### Boron-doped crystals: distance to the site's neighbours, substitution energy and change in volume per atom

We calculated the distance to the site's neighbours, substitution energy and change in volume per atom of 6 boron-doped crystals. The method was SevenNet-0, and the program was SevenNet 0.13.0.

<table>
<tr><th>crystal</th><th>crystal structure</th><th>defect</th><th>mean distance to neighbours (Å)</th><th>substitution energy (eV)</th><th>change in volume (%)</th></tr>
<tr><td>HfTa2Nb2C5</td><td>R3m</td><td>B-doped, cell of 30 atoms</td><td>2.3028</td><td>-0.15</td><td>0.7</td></tr>
<tr><td>Si9Ge</td><td>R3m</td><td>B-doped, cell of 30 atoms</td><td>2.1568</td><td>0.81</td><td>-2.4</td></tr>
<tr><td>Cr23C6</td><td>Fm-3m</td><td>B-doped, cell of 29 atoms</td><td>2.1482</td><td>-0.23</td><td>0.8</td></tr>
<tr><td>InCuSiSe4</td><td>I-4</td><td>B-doped, cell of 35 atoms</td><td>2.0872</td><td>1.12</td><td>-1.7</td></tr>
<tr><td>Si3Ge3N8</td><td>R3</td><td>B-doped, cell of 28 atoms</td><td>1.6222</td><td>2.54</td><td>-2.3</td></tr>
<tr><td>C</td><td>diamond</td><td>B-doped, +0.5% biaxial strain in the (111) plane, cell of 32 atoms</td><td>1.5896</td><td>0.91</td><td>0.4</td></tr>
</table>

In this table, the substitution energy mostly falls as the change in volume per atom rises. A few crystals may depart from this. An example against the trend is B-doped InCuSiSe4. Its change in volume per atom of -1.7 % exceeds the -2.4 % of B-doped Si9Ge. Its substitution energy of 1.12 eV is nonetheless higher than that of B-doped Si9Ge, which is 0.81 eV. The change in volume per atom of B-doped Cr23C6 is the largest in this set, at 0.8 %. At the other end, B-doped Si9Ge has a change in volume per atom of -2.4 %. Of the crystals listed, 3 contain carbon. These have a mean change in volume per atom of 0.6 %, compared with -2.1 % for the remainder.

Only neutral defects are included. Their energies assume that atoms are exchanged with the pure elements.